## Exercise: minimum optical phonon frequency, density of states near the Fermi level and maximum zone-centre phonon frequency without LO shift of crystals of three elements

This exercise uses calculated data for 17 crystals of three elements. The table gives minimum optical phonon frequency, density of states near the Fermi level and maximum zone-centre phonon frequency without LO shift, obtained with PBE in the unnamed code.

```
crystal	structure	min. optical phonon at Γ (cm⁻¹)	DOS within 0.2 eV of the Fermi level (states/eV per atom)	max. phonon at Γ, no LO shift (cm⁻¹)
W3Si4Ge2	C2/m	107.3	0.149	416.12
NiPb3P4	I-42m	52.1	0.287	325.81
AgPtSn2	P-3m1	67.4	0.404	161.07
SrCd2Sb2	P-3m1	42.2	0.029	128.80
AuIrMo6	Pm-3	86.3	1.078	240.79
Na2CdGe	F-43m	98.8	0.122	183.62
LiZnCu2	P4/mmm	144.8	0.293	419.52
TaWMo2	Cmm2	99.4	0.444	242.50
NiAuSn8	C222	39.1	0.424	161.48
TiAl6Mo	C2/m	165.4	0.254	361.95
LaPd2Ge2	I4/mmm	45.0	0.568	214.63
Al2CoCu	Heusler	151.4	0.535	315.60
CuAg3Sn4	P-3m1	46.1	0.383	188.95
Ti2CrB2	P4/mbm	179.4	0.570	716.96
WSiGe	I4mm	177.3	0.177	357.53
TiNbAl6	Cmmm	161.3	0.322	373.79
ZnCuO2	P3m1	79.2	0.701	454.32
```

For AuIrMo6 the density of states near the Fermi level is 1.078 states/eV per atom, the highest value in the table. For SrCd2Sb2 it is 0.029 states/eV per atom, the lowest value. Sorting by the density of states near the Fermi level does not put the maximum zone-centre phonon frequency without LO shift in any clear order. The two quantities appear unrelated here. Consider only the 3 crystals that contain molybdenum. Their mean density of states near the Fermi level comes to 0.592 states/eV per atom. The remaining crystals give a mean of 0.355 states/eV per atom.